## Density and volume per atom for a set of crystals that contain cobalt

Below are density and volume per atom for 18 crystals that contain cobalt, as obtained from calculations with MACE-MPA-0 in MACE 0.3.16. Mean atomic masses are derived from the formulas, not from the calculations.

| crystal | structure | density (g/cm³) | volume per atom (Å³) | mean atomic mass (u) |
|---|---|---|---|---|
| CsCoCl3 | P6_3/mmc | 3.488 | 28.393 | 59.6 |
| BaCo2As2O8 | R-3 | 4.829 | 14.101 | 41.0 |
| AlCoGe | P4_2/mmc | 5.934 | 14.787 | 52.8 |
| ZrCoSi2 | Pmn2_1 | 6.087 | 14.071 | 51.6 |
| CoNiOsSi6 | P3m1 | 6.330 | 13.885 | 52.9 |
| AlFeCo2 | Cmcm | 7.126 | 11.692 | 50.2 |
| FeCoNi2B4 | Pmm2 | 7.260 | 7.874 | 34.4 |
| CeCo2SiGe | I4mm | 7.540 | 15.799 | 71.7 |
| MnFe2Co2Ni | P4/mmm | 8.037 | 11.818 | 57.2 |
| FeCo | C2/m | 8.212 | 11.604 | 57.4 |
| TaAl2Co | I-4m2 | 8.390 | 14.539 | 73.5 |
| Al3Co2Ir | P-3m1 | 8.710 | 12.425 | 65.2 |
| Co2NiCu | Pmm2 | 8.937 | 11.153 | 60.0 |
| LuCo3B2 | P6/mmm | 9.746 | 10.603 | 62.2 |
| CoRu7 | Im-3m | 11.364 | 13.999 | 95.8 |
| CoRu3 | Imm2 | 11.457 | 13.122 | 90.5 |
| CoCuPt | I4mm | 13.403 | 13.114 | 105.9 |
| FeCoPt2 | R3m | 15.084 | 13.897 | 126.2 |

A higher density mostly goes with a higher mean atomic mass in this table. Compared with CsCoCl3, FeCoNi2B4 has a higher density (7.260 g/cm³ against 3.488 g/cm³) but a lower mean atomic mass (34.4 u against 59.6 u), contrary to the tendency. Its heavier atoms would make CsCoCl3 denser than FeCoNi2B4 if both packed equally tightly. They do not: the volume per atom of CsCoCl3 is 28.393 Å³, that of FeCoNi2B4 7.874 Å³, and this is what makes CsCoCl3 the less dense crystal.